What follows is a table of 8 crystals of space group P3m1 that contain palladium. The Fermi velocity and density of states near the Fermi level in it were calculated at the LDA level with FLEUR. The crystal structures were relaxed beforehand with PBEsol, not with the method used for these values. The mean atomic mass column needs no calculation at all, since the formula fixes it. Not every crystal in this list can necessarily be made. Calculations of this kind cannot show that, and some of the entries exist only on paper.

```
crystal   mean atomic mass (u)  mean Fermi velocity (×10⁵ m/s)  DOS within 0.2 eV of the Fermi level (states/eV per atom)
MnFePd                   72.40                           2.239                                                       1.31
CoNiPd                   74.68                           3.024                                                       1.23
CoNiPd2                  82.62                           2.786                                                       1.27
NiAuPd2                 117.13                           2.209                                                       1.52
InCuAuPd                120.44                           8.148                                                       0.33
InAgAuPd                131.52                           8.640                                                       0.30
InAuPdSn                134.23                           8.162                                                       0.49
InAuPdSb                134.99                           8.263                                                       0.36
```

There is a general tendency for the density of states near the Fermi level to be lower when the Fermi velocity is higher, but it is a tendency, not a strict rule. Compare InAuPdSn with InCuAuPd. Although InAuPdSn has the higher Fermi velocity, 8.162 ×10⁵ m/s against 8.148 ×10⁵ m/s, its density of states near the Fermi level of 0.49 states/eV per atom is higher than that of InCuAuPd, 0.33 states/eV per atom. Among the 4 crystals that contain indium, the mean density of states near the Fermi level is 0.37 states/eV per atom. The remaining crystals give 1.33 states/eV per atom.